Calculated data: mean nearest-neighbour distance, formation energy and minimum direct gap of 14 crystals of space group R-3 that contain oxygen. Method: PBEsol. Program: VASP 6.6.1. Unlike the other columns, the mean atomic mass is derived from the formula.

```
crystal    mean nearest-neighbour distance (Å)  formation energy (eV/atom)  mean atomic mass (u)  minimum direct gap (eV)
La2O3                                     2.37                      -3.421                 65.16                      3.8
Y2SnPbO6                                  2.16                      -2.500                 59.97                      3.2
La2MgHfO6                                 2.12                      -3.461                 57.66                      4.5
Sc2SnPbO6                                 2.09                      -2.462                 51.18                      3.3
Sc2O3                                     2.05                      -3.575                 27.58                      4.1
LaAlO3                                    2.00                      -3.163                 42.78                      4.2
Lu4Ti3O12                                 1.99                      -3.396                 54.50                      2.7
Y2TeO6                                    1.98                      -2.537                 44.60                      3.0
HfCu2WO6                                  1.96                      -2.009                 58.54                      0.6
Li8ZrO6                                   1.93                      -2.280                 16.18                      5.2
Ge3SnO8                                   1.91                      -1.626                 38.72                      1.2
CaPbC2O6                                  1.53                      -1.905                 36.73                      4.2
CaCdC2O6                                  1.50                      -1.891                 27.25                      4.3
CuAsC2O6                                  1.47                      -1.055                 25.85                      1.0
```

For formation energy, the top value is -1.055 eV/atom, for CuAsC2O6. The bottom value is -3.575 eV/atom, for Sc2O3. Mean nearest-neighbour distance and formation energy tend to move in opposite directions. Where the mean nearest-neighbour distance is larger, the formation energy is mostly lower. Y2SnPbO6 goes against this: its mean nearest-neighbour distance is larger than that of Sc2O3 (2.16 Å against 2.05 Å), yet its formation energy is higher (-2.500 eV/atom against -3.575 eV/atom). Sc2SnPbO6 and Lu4Ti3O12 also break the trend. Sc2SnPbO6 has the larger mean nearest-neighbour distance (2.09 Å against 1.99 Å), but its formation energy of -2.462 eV/atom is higher than the -3.396 eV/atom of Lu4Ti3O12.